## Calculated band gaps for crystals of three elements

For 11 crystals of three elements we have calculated the band gaps with HSE06, and the runs were done in PySCF 2.15.1. The results are tabulated below. These runs used structures relaxed previously with r2SCAN. No calculation was needed for the mean atomic mass, which is fixed by the formula.

\begin{tabular}{lrrr}
\hline
crystal & structure & band gap (eV) & mean atomic mass (u) \\
\hline
TiSiO4 & Cmmm & 2.5 & 23 \\
KClO3 & R3m & 6.7 & 25 \\
SiGeO4 & F-43m & 6.0 & 27 \\
ZrSiO4 & Cmmm & 2.8 & 31 \\
Si2GeSn & R3m & 0.5 & 62 \\
Ga4As3P & Amm2 & 1.4 & 67 \\
ZnHgS2 & P6\_3mc & 1.1 & 83 \\
Ba3GeO & Pm-3m & 0.0 & 100 \\
Ba3SnO & Pm-3m & 0.0 & 109 \\
Sn3PbSe4 & Pm-3m & 0.0 & 110 \\
HgZnTe2 & P6\_3mc & 0.5 & 130 \\
\hline
\end{tabular}

By and large, the band gap falls as the mean atomic mass rises. Crystals whose mean atomic mass is higher tend to have a band gap that is smaller. It does not hold for HgZnTe2 against Ba3GeO: mean atomic mass 130 u against 100 u, but band gap 0.5 eV against 0.0 eV, so the band gap of HgZnTe2 is larger. Of the crystals listed, 3 contain tin. Their mean band gap is 0.2 eV, whilst the others come to 2.6 eV.